## Crystals that contain cadmium: band gap, effective hole mass and effective electron mass

None of the values in this table are measured. The band gap, effective hole mass and effective electron mass of these 9 crystals that contain cadmium come from LDA calculations carried out in GPAW. Before these calculations, the structures had been relaxed with PBE, which is not the method used for the values here. Unlike the other columns, the mean atomic mass needs no calculation, since the formula alone fixes it. As a rule, band gaps from LDA are smaller than those found by measurement.

| crystal | structure | band gap (eV) | hole mass (mₑ) | electron mass (mₑ) | mean atomic mass (u) |
|---|---|---|---|---|---|
| Zn2Cd2Te3Se | Pmm2 | 0.321 | 0.091 | 0.04 | 102.2 |
| CdTe | wurtzite | 0.360 | 0.110 | 0.04 | 120.0 |
| Cd3Sn2PbS6 | Pm | 0.414 | 0.549 | 0.47 | 81.2 |
| Zn3CdSe2S2 | P3m1 | 0.465 | 0.261 | 0.08 | 66.3 |
| CdPbTeS | R3m | 0.596 | 0.710 | 0.16 | 119.8 |
| MgZn2CdTe3Se | Pm | 0.684 | 0.456 | 0.08 | 91.2 |
| CdPb2Cl6 | I4/mmm | 1.647 | 2.017 | 0.32 | 82.2 |
| Cs2CdCl3F | I4mm | 2.971 | 0.935 | 0.51 | 71.9 |
| Cs2CdCl2F2 | I4/mmm | 3.096 | 0.803 | 0.51 | 69.6 |

As a rule, the crystals with a larger effective hole mass also have a larger effective electron mass, though the rule is not strict. A counterexample is CdPb2Cl6, which has a larger effective hole mass than Cs2CdCl2F2 (2.017 mₑ against 0.803 mₑ) and still an effective electron mass that is smaller (0.32 mₑ against 0.51 mₑ). Among the crystals that contain chlorine, of which there are 3, the effective electron mass averages 0.45 mₑ. The rest of the table averages 0.14 mₑ.